# Effective hole mass, effective electron mass and volume per atom for a set of crystals of space group Imm2

Below are effective hole mass, effective electron mass and volume per atom of 18 crystals of space group Imm2, calculated with r2SCAN using the unnamed code.

| crystal | hole mass (mₑ) | electron mass (mₑ) | volume per atom (Å³) |
|---|---|---|---|
| MgCdHgTe3 | 0.223 | 0.097 | 34.825 |
| ZnCd4Te5 | 0.214 | 0.094 | 33.816 |
| Mg5Hg2Te6Se | 0.493 | 0.174 | 33.061 |
| Ca3MgSe4 | 0.439 | 0.294 | 30.022 |
| Al3Sb2As | 0.227 | 0.357 | 27.119 |
| In5As2P3 | 0.110 | 0.045 | 26.814 |
| ZnCd2Se3 | 0.248 | 0.103 | 26.646 |
| Ag2GeTeS2 | 0.190 | 0.101 | 25.280 |
| Zn4CdTeSe4 | 0.562 | 0.113 | 24.977 |
| Ba3In2S3O3 | 1.091 | 0.419 | 23.546 |
| ScGa2InS6 | 0.382 | 0.185 | 21.528 |
| Al2Ga2InP5 | 0.316 | 0.354 | 21.396 |
| Cu2GeTeS2 | 0.240 | 0.258 | 20.863 |
| Si7Ge3 | 0.185 | 0.251 | 20.858 |
| LuYIn2O6 | 1.337 | 0.379 | 13.219 |
| NaLi3Cu4O4 | 4.382 | 0.649 | 12.390 |
| LuYSc2O6 | 1.154 | 0.631 | 12.388 |
| Hf3Ti3N8 | 0.700 | 0.398 | 12.063 |

As a rule, the entries with a larger effective electron mass are those with a smaller volume per atom. The trend does not hold for Ca3MgSe4 and Zn4CdTeSe4. Although the effective electron mass of Ca3MgSe4 is larger (0.294 mₑ versus 0.113 mₑ), its volume per atom is larger (30.022 Å³ versus 24.977 Å³).

Of all entries, MgCdHgTe3 has the largest volume per atom (34.825 Å³) and Hf3Ti3N8 the smallest (12.063 Å³). Averaged over the 3 crystals that contain magnesium, the volume per atom is 32.636 Å³. The remaining crystals average 21.527 Å³.